## Crystals of space group R-3m that contain boron: density, lattice parameter c and mean nearest-neighbour distance

The table below lists the density, lattice parameter c and mean nearest-neighbour distance of 6 crystals of space group R-3m that contain boron, calculated with rSCAN in VASP.

| crystal | density (g/cm³) | c (Å) | mean nearest-neighbour distance (Å) |
|---|---|---|---|
| CrB3 | 4.45 | 8.3317 | 1.824 |
| ReB3 | 10.00 | 9.4220 | 1.831 |
| MoB3 | 5.83 | 9.3725 | 1.870 |
| TaMo2B6 | 9.08 | 9.9017 | 1.948 |
| Ta2MoB6 | 10.69 | 10.0256 | 1.966 |
| Ta2NbB6 | 10.43 | 9.9929 | 2.001 |

At the top of the range for lattice parameter c is Ta2MoB6, with 10.0256 Å. At the bottom is CrB3, with 8.3317 Å. Crystals with a higher density tend to have a larger lattice parameter c as well, although the trend is not perfect.

The trend does not hold everywhere. Compare ReB3 and TaMo2B6, with a density of 10.00 g/cm³ and 9.08 g/cm³ respectively. Although ReB3 has the higher density, its lattice parameter c of 9.4220 Å is smaller than the 9.9017 Å found for TaMo2B6. Of the crystals in the table, 3 contain tantalum. Their mean lattice parameter c is 9.9734 Å, whereas that of the rest is 9.0421 Å.